VASP calculations at the r2SCAN level were carried out for 13 crystals that contain copper, and the resulting volume per atom and density are tabulated below.

| crystal | structure | volume per atom (Å³) | density (g/cm³) |
|---|---|---|---|
| MgCuO2 | P4/mmm | 9.204 | 5.406 |
| NiCu3 | Cmmm | 11.216 | 9.229 |
| Ba2YCu3O7 | Pmmm | 13.236 | 6.429 |
| Cu2As | P4/nmm | 13.994 | 7.990 |
| Ti2AlCu | Cmmm | 15.076 | 5.129 |
| In3Cu5O4 | C2 | 16.565 | 6.066 |
| Cu3Ag9Sn4 | Pm | 17.697 | 9.596 |
| AlCuS2 | I-42d | 18.324 | 3.503 |
| CuAg2Au3Sn2 | Pn-3m | 18.501 | 12.426 |
| SrMnCuAs2 | I-4m2 | 20.628 | 5.731 |
| Cu3AgCl4 | P-43m | 20.880 | 4.377 |
| Mg2ScCuS4 | Pmm2 | 21.890 | 2.706 |
| Cu3Sn2Bi3 | P4mm | 22.702 | 9.646 |

No systematic connection is found between the density and the volume per atom of the crystals listed. The mean atomic mass, in u, divided by the volume per atom, in Å³, gives the density once the quotient is multiplied by 1.6605. The result is then in g/cm³.